Here we compare 16 crystals of space group Pm-3m in terms of their Debye temperature, shear modulus and volume per atom. The values were computed with PBE, using Quantum ESPRESSO 7.5. The mean atomic mass is included for reference. It comes from the formula, not from the calculations.

```
crystal   elastic Debye temperature (K)  shear modulus (GPa)  mean atomic mass (u)  volume per atom (Å³)
Sn3PbTe4                         204.46                 26.6                 134.2                33.519
Hf4C3N                           549.03                191.6                  95.5                12.368
As                               306.11                 38.6                  74.9                20.423
LuY3N4                           566.11                126.2                  62.2                14.397
Ti3CdC                           548.88                 99.7                  53.6                15.235
Zn3CdO4                          416.49                 53.6                  46.6                11.181
BaSr3F8                          330.35                 29.0                  46.0                17.688
Na4Br3F                          235.61                 12.7                  43.8                24.805
CsK3F4                           250.05                 13.6                  40.8                22.433
Li4Br3Cl                         282.42                 16.9                  37.9                20.008
CsNa3F4                          284.28                 15.9                  34.7                18.880
Mg3CdO4                          624.03                 82.9                  31.2                10.979
CsLi3F4                          308.27                 15.9                  28.7                17.172
Li4BrCl3                         349.96                 19.0                  26.8                18.098
CaMg3O4                          803.07                 98.6                  22.1                10.985
Li4H3Cl                          708.02                 28.4                   8.3                11.544
```

As a rule, crystals with a higher shear modulus also tend to have a higher Debye temperature, though the tendency is not strict. Compare Ti3CdC with Li4H3Cl. Although Ti3CdC has the higher shear modulus (99.7 GPa versus 28.4 GPa), its Debye temperature of 548.88 K is lower than that of Li4H3Cl, which is 708.02 K. The pair of Sn3PbTe4 and CsNa3F4 also runs against the trend. The shear modulus of Sn3PbTe4 is higher, at 26.6 GPa compared with 15.9 GPa for CsNa3F4, but its Debye temperature of 204.46 K is lower than the 284.28 K found for CsNa3F4. The shear modulus spans a range from 12.7 GPa for Na4Br3F to 191.6 GPa for Hf4C3N.